**Density, minimum direct gap and volume per atom of crystals that contain nitrogen**

For 11 crystals that contain nitrogen, the table reports density, minimum direct gap and volume per atom as obtained from calculations with r2SCAN. These calculations were carried out in VASP.

```json
[
  {"crystal": "Ba2BeN2", "structure": "I4/mmm", "density (g/cm³)": 5.1, "minimum direct gap (eV)": 1.13, "volume per atom (Å³)": 20.4},
  {"crystal": "Al3Ga4P3N4", "structure": "Cm", "density (g/cm³)": 4.2, "minimum direct gap (eV)": 0.76, "volume per atom (Å³)": 14.4},
  {"crystal": "Y2ScInN4", "structure": "P4mm", "density (g/cm³)": 6.1, "minimum direct gap (eV)": 0.85, "volume per atom (Å³)": 13.5},
  {"crystal": "AlGa2In3N6", "structure": "Cm", "density (g/cm³)": 6.3, "minimum direct gap (eV)": 1.08, "volume per atom (Å³)": 13.1},
  {"crystal": "Y2Ga3N5", "structure": "I4/mmm", "density (g/cm³)": 6.3, "minimum direct gap (eV)": 0.92, "volume per atom (Å³)": 12.0},
  {"crystal": "Sc3InN4", "structure": "R-3m", "density (g/cm³)": 5.4, "minimum direct gap (eV)": 2.03, "volume per atom (Å³)": 11.8},
  {"crystal": "ScN", "structure": "WC type", "density (g/cm³)": 4.2, "minimum direct gap (eV)": 0.19, "volume per atom (Å³)": 11.8},
  {"crystal": "YScAlN3", "structure": "Cm", "density (g/cm³)": 4.9, "minimum direct gap (eV)": 1.34, "volume per atom (Å³)": 11.5},
  {"crystal": "Ga4N3F3", "structure": "Cm", "density (g/cm³)": 5.6, "minimum direct gap (eV)": 1.19, "volume per atom (Å³)": 11.1},
  {"crystal": "InB3N4", "structure": "P-43m", "density (g/cm³)": 5.2, "minimum direct gap (eV)": 3.87, "volume per atom (Å³)": 8.1},
  {"crystal": "Al3B4N7", "structure": "R3m", "density (g/cm³)": 3.4, "minimum direct gap (eV)": 4.66, "volume per atom (Å³)": 7.9}
]
```

The data show a tendency for the volume per atom and the minimum direct gap to move in opposite directions. A crystal with a larger volume per atom mostly has a smaller minimum direct gap. One exception concerns Ba2BeN2 and ScN. Of the two, Ba2BeN2 has the larger volume per atom, at 20.4 Å³ compared with 11.8 Å³. Its minimum direct gap of 1.13 eV is nevertheless larger than the 0.19 eV found for ScN. Al3B4N7 shows the largest minimum direct gap in the table, with 4.66 eV. ScN lies at the other end, with 0.19 eV.